Calculations with LDA, performed in GPAW, provide the density of states near the Fermi level and change in volume per atom of 16 point defects in crystals that contain tin, which are shown in the table.

```
crystal     crystal structure                                             defect  DOS within 0.4 eV of the Fermi level (states/eV per atom)  change in volume (%)
ZrSnTe4                 P-3m1                                             25% Bi                                                      0.592                 −1.37
Hf2SnC               P6_3/mmc                                             25% Zr                                                      0.344                  0.82
Ge3Sn                  Pmn2_1                                            16.7% B                                                      0.213                −12.50
SiGe2Sn                  P3m1     25% As, +2% biaxial strain in the (0001) plane                                                      0.341                 −0.51
Si3Sn2Pb3                P3m1                                            16.7% P                                                      0.224                  0.60
IrSn2                fluorite                                           12.5% Ge                                                      0.428                 −2.35
AgAu2Sn                 P-6m2                         Bi-doped, cell of 32 atoms                                                      0.441                  0.58
AuSn                NiAs type                                             25% Cu                                                      0.336                 −5.22
AgAuPd4Sn4                 Pm                                           12.5% Sb                                                      0.310                  0.44
NbSnS2               P6_3/mmc                                              25% O                                                      0.284                 −8.57
HfSnTeSe3                P3m1                                           16.7% Cl                                                      0.286                  0.99
Ag3Sn                   P-6m2                                           11.1% Bi                                                      0.332                  1.29
SiGeSn2                  Pmm2  12.5% As, +0.5% biaxial strain in the (001) plane                                                      0.180                 −1.01
NaSn5                 P-42_1m                                             10% Cd                                                      0.452                 −3.00
NbSnS4                  P-3m1                                             25% Sb                                                      0.364                  8.87
Si5GeSnC5                P3m1                                              20% B                                                      0.164                  1.89
```

Knowing the density of states near the Fermi level of a crystal in this table does not allow a reliable guess at its change in volume per atom. The density of states near the Fermi level ranges from 0.164 states/eV per atom for Si5GeSnC5 with 20% B to 0.592 states/eV per atom for ZrSnTe4 with 25% Bi.